**Calculated effective electron mass, mean nearest-neighbour distance and minimum direct gap for a set of crystals of space group P-62m**

The following table reports calculated values of the effective electron mass, mean nearest-neighbour distance and minimum direct gap for 6 crystals of space group P-62m, obtained at the PBE+D3 level in CP2K 2026.2.

<table>
<tr><th>crystal</th><th>electron mass (mₑ)</th><th>mean nearest-neighbour distance (Å)</th><th>minimum direct gap (eV)</th></tr>
<tr><td>BaLiBi</td><td>0.17</td><td>3.330</td><td>0.469</td></tr>
<tr><td>K5NaSe3</td><td>0.25</td><td>3.110</td><td>1.116</td></tr>
<tr><td>K5AgSe3</td><td>0.26</td><td>3.003</td><td>1.127</td></tr>
<tr><td>K5LiSe3</td><td>0.29</td><td>2.947</td><td>1.374</td></tr>
<tr><td>K5CuSe3</td><td>0.25</td><td>2.902</td><td>0.642</td></tr>
<tr><td>AlB5As6</td><td>0.32</td><td>2.000</td><td>0.531</td></tr>
</table>

On the whole, the mean nearest-neighbour distance and the effective electron mass move in opposite directions: where the mean nearest-neighbour distance is larger, the effective electron mass is usually smaller. One departure from the trend concerns K5AgSe3 and K5CuSe3. Although the mean nearest-neighbour distance of K5AgSe3 is larger, at 3.003 Å compared with 2.902 Å, its effective electron mass is larger, 0.26 mₑ against 0.25 mₑ. The largest mean nearest-neighbour distance in the set belongs to BaLiBi (3.330 Å), and the smallest to AlB5As6 (2.000 Å).